The data set covers 13 crystals that contain magnesium. Their band gap and effective electron mass are computed values, from WC calculations run in SIESTA. The crystal structures had been relaxed beforehand with PBE, not with the method used for these calculations. The mean atomic mass is not a calculated result. It follows directly from the chemical formula.

| crystal | structure | mean atomic mass (u) | band gap (eV) | electron mass (mₑ) |
|---|---|---|---|---|
| MgZn7O8 | Pm | 38 | 1.06 | 0.17 |
| Mg3TeSeS | P3m1 | 52 | 1.40 | 0.20 |
| MgZnAl4O8 | F-43m | 23 | 4.31 | 0.35 |
| MgTi2ZnO6 | R3 | 28 | 3.25 | 3.12 |
| Mg2ZnCdO4 | Cm | 36 | 1.12 | 0.21 |
| MgZn2CdO4 | P3m1 | 41 | 0.49 | 0.14 |
| Sr3MgNb2O9 | P-3m1 | 41 | 2.66 | 0.66 |
| Sr2MgB2O6 | C2/m | 29 | 4.48 | 0.47 |
| Mg6ZnS7 | R-3m | 31 | 1.89 | 0.39 |
| Li2MgNb2O7 | I4/mmm | 28 | 1.37 | 0.42 |
| Mg6ZnSe7 | R-3m | 55 | 1.15 | 0.31 |
| CaMgGe | half-Heusler | 46 | 0.92 | 0.36 |
| Mg2HfTiO6 | Fm-3m | 37 | 1.19 | 0.28 |

On the whole, band gap and effective electron mass rise together: where the band gap is larger, the effective electron mass tends to be larger as well. The trend does not hold for Mg3TeSeS and CaMgGe. Although Mg3TeSeS has the larger band gap of the two (1.40 eV versus 0.92 eV), its effective electron mass of 0.20 mₑ is smaller than that of CaMgGe (0.36 mₑ). The same holds for MgZnAl4O8 compared with Li2MgNb2O7: although the band gap of MgZnAl4O8 (4.31 eV) is larger than that of Li2MgNb2O7 (1.37 eV), the effective electron mass of MgZnAl4O8 is smaller, at 0.35 mₑ against 0.42 mₑ. The largest band gap in the table belongs to Sr2MgB2O6 (4.48 eV), and the smallest to MgZn2CdO4 (0.49 eV).